**Distance to the site's neighbours and change in volume per atom across tantalum-doped crystals**

We calculate the distance to the site's neighbours and change in volume per atom of 18 tantalum-doped crystals with rev-vdW-DF2, running VASP 6.6.1, and collect the results in this table.

```
crystal	crystal structure	defect	mean distance to neighbours (Å)	change in volume (%)
NbMoSe4	P-6m2	Ta-doped, cell of 24 atoms	2.586	0.036
WMoO4	P-6m2	Ta-doped, +2% biaxial strain in the (0001) plane, cell of 24 atoms	2.079	-0.231
WMoSe2S2	P-6m2	Ta-doped, cell of 24 atoms	2.459	0.284
WMoTe2Se2	P3m1	Ta-doped, +2.25% biaxial strain in the (0001) plane, cell of 24 atoms	2.676	-0.855
WMo3Se8	Pmm2	Ta-doped, cell of 24 atoms	2.569	0.354
Hf2Se3S	P3m1	Ta-doped, cell of 24 atoms	2.564	-1.918
WMoSeS3	P3m1	Ta-doped, cell of 24 atoms	2.451	0.351
NbWTe2Se2	P-6m2	Ta-doped, cell of 24 atoms	2.793	1.078
MoTe2	P6_3/mmc	Ta-doped, +1% biaxial strain in the (0001) plane, cell of 24 atoms	2.770	-1.298
HfTeSe	P-6m2	Ta-doped, cell of 24 atoms	2.647	-1.678
WMo3Te4S4	Pm	Ta-doped, cell of 24 atoms	2.611	0.584
Mo4Te3Se4S	P3m1	Ta-doped, cell of 36 atoms	2.671	0.510
Hf3SeS5	P3m1	Ta-doped, cell of 36 atoms	2.552	-1.343
WMoTe3S	P3m1	Ta-doped, cell of 24 atoms	2.628	0.941
Nb2WMoS8	Pmm2	Ta-doped, cell of 24 atoms	2.455	0.185
WMoTe4	P-6m2	Ta-doped, −1.5% biaxial strain in the (0001) plane, cell of 24 atoms	2.764	-0.061
NbW2MoS8	Pmm2	Ta-doped, cell of 24 atoms	2.453	1.179
ZrTe2	CdI2 type	Ta-doped, cell of 27 atoms	2.832	-1.411
```

The distance to the site's neighbours ranges from 2.079 Å for Ta-doped WMoO4 to 2.832 Å for Ta-doped ZrTe2. Across these crystals, the change in volume per atom and the distance to the site's neighbours do not relate in any obvious pattern.